Calculations with PBEsol in FLEUR provided the densities of states near the Fermi level for the 9 crystals of space group P4/mmm in the following table. The crystal structures were relaxed with r2SCAN before these calculations. Mean atomic masses were obtained from the formulas, not from the calculations.

| crystal | DOS within 0.2 eV of the Fermi level (states/eV per atom) | mean atomic mass (u) |
|---|---|---|
| Ta2Al5Pt | 0.795 | 86.49 |
| CdPt | 0.273 | 153.75 |
| Cd7Ge | 0.399 | 107.44 |
| Cd7Pb | 0.385 | 124.26 |
| Cd7Sn | 0.380 | 113.20 |
| Ti3NbMo4 | 1.409 | 77.54 |
| TiAlRu2 | 0.645 | 69.25 |
| TiVN2 | 0.656 | 31.71 |
| AgPd2Sn | 0.617 | 109.86 |

In general, a higher density of states near the Fermi level goes with a lower mean atomic mass in this table, though not in every case. Compared with TiAlRu2, Ta2Al5Pt has the higher density of states near the Fermi level (0.795 states/eV per atom against 0.645 states/eV per atom), but its mean atomic mass, 86.49 u, is higher than the 69.25 u of TiAlRu2.

The 4 crystals that contain cadmium have a mean density of states near the Fermi level of 0.359 states/eV per atom, while the others average 0.824 states/eV per atom. Replacing one element by the next heavier member of its group does not move the density of states near the Fermi level consistently one way: Cd7Ge 0.399 states/eV per atom, Cd7Sn 0.380 states/eV per atom, Cd7Pb 0.385 states/eV per atom. At 1.409 states/eV per atom, the density of states near the Fermi level of Ti3NbMo4 is the highest in the table, while CdPt has the lowest, 0.273 states/eV per atom.